For 21 crystals that contain calcium, the volume per atom and band gap were calculated with rSCAN, using VASP 6.6.1. The table collects the results. Unlike the other columns, the mean atomic mass comes from the chemical formula, not from the calculations.

```
crystal	structure	volume per atom (Å³)	mean atomic mass (u)	band gap (eV)
CaSnO3	cubic perovskite	13.0	41.36	2.6
CaGeO3	R-3c	14.3	32.14	3.4
CaZrO3	cubic perovskite	13.9	35.86	3.9
CaSnB2O6	R-3	10.9	27.64	4.7
Ca3Ag3SbAsP	P-6	22.0	74.61	0.0
Ca3TeC	Pm-3m	25.2	51.97	0.0
BaCa3Sb2O	I4mm	28.6	73.87	1.1
Ca3SeC	Pm-3m	24.0	42.24	0.0
BaCaS2	R-3m	28.0	60.38	2.4
CaPd2As2	I4/mmm	18.9	80.55	0.0
CaF2	fluorite	13.4	26.02	8.0
Ca2ZrSnO6	Fm-3m	13.4	38.61	4.5
CaCO3	R-3c	12.2	20.02	5.7
CaSnO3	R-3	13.4	41.36	3.7
CaGeCO	P3m1	17.1	35.18	0.0
Ca2ScNbO6	Pmm2	13.2	31.40	2.9
BaCaMg4Bi4	P2/m	32.3	111.05	0.8
Ca3CS	Pm-3m	23.4	32.86	0.0
CaPbP2	I-42d	29.4	77.31	1.1
Ca2ScNbO6	P4/mmm	13.0	31.40	1.6
CaAgGe	P-62m	21.4	73.53	0.0
```

Averaged over the 4 crystals that contain tin, the band gap is 3.9 eV. For the remaining crystals it is 1.8 eV. Crystals with a larger band gap mostly have a smaller volume per atom. BaCaS2 and CaGeCO go against the tendency. With 2.4 eV against 0.0 eV, the band gap of BaCaS2 is larger, while its volume per atom, 28.0 Å³, is larger than that of CaGeCO, 17.1 Å³.